**Computed band gap, ionisation energy, electron affinity and mean nearest-neighbour distance for films that contain lutetium**

All values of band gap, ionisation energy, electron affinity and mean nearest-neighbour distance in the table refer to 10 films that contain lutetium and were computed with VASP 6.6.1 at the PBE level.

```
crystal         crystal structure    film  band gap (eV)  ionisation energy (eV)  electron affinity (eV)  mean nearest-neighbour distance (Å)
LuN(001)                rock salt   9.5 Å           0.31                     3.3                   2.973                               2.2921
LuNbO4(001)                  P2_1  16.0 Å           2.53                     3.8                   1.305                               2.0118
RbLuSe2(11-20)               R-3m   6.2 Å           1.50                     4.0                   2.522                               2.9093
NaLuO2(001)              I4_1/amd   5.0 Å           2.80                     4.6                   1.778                               2.1864
LaLuO3(010)                P2_1/m   3.8 Å           3.15                     4.7                   1.570                               2.1447
LaLuS3(100)                P2_1/m  20.6 Å           2.00                     5.6                   3.574                               2.7079
Lu2Si2O7(110)                C2/m  16.0 Å           4.04                     6.5                   2.502                               1.7438
Lu2O3(0001)                 P-3m1  17.3 Å           3.92                     6.6                   2.673                               2.2205
LuYV2O8(100)                I-4m2   3.6 Å           3.18                     7.0                   3.845                               1.8116
LuF3(11-20)                 P-3m1   7.7 Å           6.83                     8.7                   1.907                               2.1290
```

The mean nearest-neighbour distance ranges from 1.7438 Å for Lu2Si2O7(110) to 2.9093 Å for RbLuSe2(11-20). A smaller band gap is mostly found in crystals whose mean nearest-neighbour distance is larger.

For Lu2O3(0001) and LuNbO4(001) the tendency does not hold. With 2.2205 Å, the mean nearest-neighbour distance of Lu2O3(0001) is larger than the 2.0118 Å of LuNbO4(001), yet its band gap, 3.92 eV, is larger than 2.53 eV. A further exception concerns LuF3(11-20) and LuYV2O8(100): although LuF3(11-20) has the larger mean nearest-neighbour distance (2.1290 Å against 1.8116 Å), its band gap of 6.83 eV is larger than the 3.18 eV found for LuYV2O8(100).